# Table of electron affinity and ionisation energy for films that contain oxygen

The following 11 films that contain oxygen were calculated with PBE, using CP2K 2026.2. For each crystal the table shows the electron affinity and ionisation energy. Before these calculations, the structures were relaxed with a different method, r2SCAN.

```
crystal,crystal structure,film,electron affinity (eV),ionisation energy (eV)
GeO2(001),P4_12_12,10.8 Å,5.82,8.0
SnO2(001),Pbcn,7.9 Å,6.47,7.1
Al2O3(100),C2/m,17.4 Å,2.45,7.0
SiO2(110),C222_1,13.2 Å,4.60,6.3
ZrHfO4(010),Pmmn,7.1 Å,2.45,6.0
SrHfO3(001),Pnma,11.5 Å,1.98,5.7
Ta2O5(010),Cmmm,19.5 Å,4.59,5.6
KSrCO3F(11-20),P-6m2,10.5 Å,1.75,5.4
Sr2MgWO6(100),I4/m,5.6 Å,2.07,4.9
Y2O3(010),Pccn,12.1 Å,1.81,4.2
NaHO(010),P2_1/m,8.4 Å,1.45,4.1
```

Crystals with a larger electron affinity mostly have a higher ionisation energy as well, though this is a tendency and not a strict rule. Compare Ta2O5(010) with Al2O3(100). Although Ta2O5(010) has the larger electron affinity (4.59 eV versus 2.45 eV), its ionisation energy of 5.6 eV is lower than the 7.0 eV of Al2O3(100). Of the crystals in the table, 3 contain strontium. Their mean electron affinity is 1.93 eV, while the others average 3.71 eV.